## Table of minimum direct gaps for crystals of space group R-3m

Using VASP with MS2, we calculated the minimum direct gaps for 18 crystals of space group R-3m. The table shows what came out. The calculations start from structures that had already been relaxed with PBEsol. We list the mean atomic mass for reference. It is worked out from the formula, not from the calculations.

| crystal | minimum direct gap (eV) | mean atomic mass (u) |
|---|---|---|
| Na3Li2F5 | 7.306 | 17.78 |
| K2Na3F5 | 6.535 | 24.22 |
| ScAlN2 | 2.968 | 24.99 |
| GaAlN2 | 3.190 | 31.18 |
| Mg6AsP3 | 0.993 | 31.37 |
| LiRhO2 | 2.241 | 35.46 |
| Na3Ag2F5 | 1.915 | 37.97 |
| YOF | 5.340 | 41.30 |
| LaOF | 4.550 | 57.97 |
| HfSnO4 | 3.129 | 60.20 |
| NaTlO2 | 0.862 | 64.84 |
| SnPbF4 | 3.395 | 66.98 |
| LuOF | 5.268 | 69.99 |
| LiSbTe2 | 0.813 | 95.97 |
| NaSbTe2 | 1.168 | 99.99 |
| AgBiSe2 | 0.887 | 118.70 |
| Pb5SeS4 | 0.366 | 124.32 |
| Pb2TeSe | 0.531 | 155.24 |

The minimum direct gap spans from 0.366 eV for Pb5SeS4 to 7.306 eV for Na3Li2F5. As a rule of thumb for this table, the minimum direct gap is smaller in crystals whose mean atomic mass is higher. LuOF and Mg6AsP3 go against this. Although LuOF has the higher mean atomic mass of the two, 69.99 u against 31.37 u, its minimum direct gap is larger, 5.268 eV against 0.993 eV. Averaged over the 7 crystals that contain fluorine, the minimum direct gap is 4.901 eV. For the rest it is 1.559 eV.